# Table of distance to the site's neighbours and change in volume per atom for point defects in crystals that contain iridium

We calculated the distance to the site's neighbours and change in volume per atom of 12 point defects in crystals that contain iridium with PET-OMAD-S, using UPET 0.3.1. The table collects the results.

| crystal | crystal structure | defect | mean distance to neighbours (Å) | change in volume (%) |
|---|---|---|---|---|
| SrIr2 | I4_1/amd | 25% La, −1% biaxial strain in the (001) plane | 3.20 | 0.23 |
| IrMo3 | Pm-3n | 25% Pt | 2.77 | 0.27 |
| IrTeSe | R3 | Bi-doped, cell of 24 atoms | 2.73 | 0.37 |
| Al2CuIr | Pmmm | 6.25% Si, −3% biaxial strain in the (100) plane | 2.72 | 0.03 |
| NiIr11 | P-6m2 | 9.09% Cu | 2.67 | -1.18 |
| LaIrSi3 | I4mm | 6.67% Al | 2.62 | 0.81 |
| AlIr | CsCl type | Ge-doped, cell of 32 atoms | 2.58 | 0.39 |
| Al6Cu3IrRu4 | Amm2 | 8.33% Sn | 2.58 | 2.22 |
| NiIr2RuSi8 | Cmmm | Ga-doped, cell of 24 atoms | 2.57 | 1.45 |
| Al3Rh2Ir | Cmmm | Ge-doped, cell of 24 atoms | 2.56 | 0.40 |
| IrO2 | rutile | 25% Se | 2.03 | 2.11 |
| IrWO5 | Amm2 | Nb-doped, cell of 28 atoms | 1.98 | 0.68 |

The distance to the site's neighbours ranges from 1.98 Å for Nb-doped IrWO5 up to 3.20 Å for SrIr2 with 25% La. Crystals with a larger change in volume per atom mostly have a smaller distance to the site's neighbours. Al6Cu3IrRu4 with 8.33% Sn and Nb-doped IrWO5 go against this. Al6Cu3IrRu4 with 8.33% Sn has the larger change in volume per atom, 2.22 % to 0.68 %, while its distance to the site's neighbours of 2.58 Å is larger than the 1.98 Å of Nb-doped IrWO5.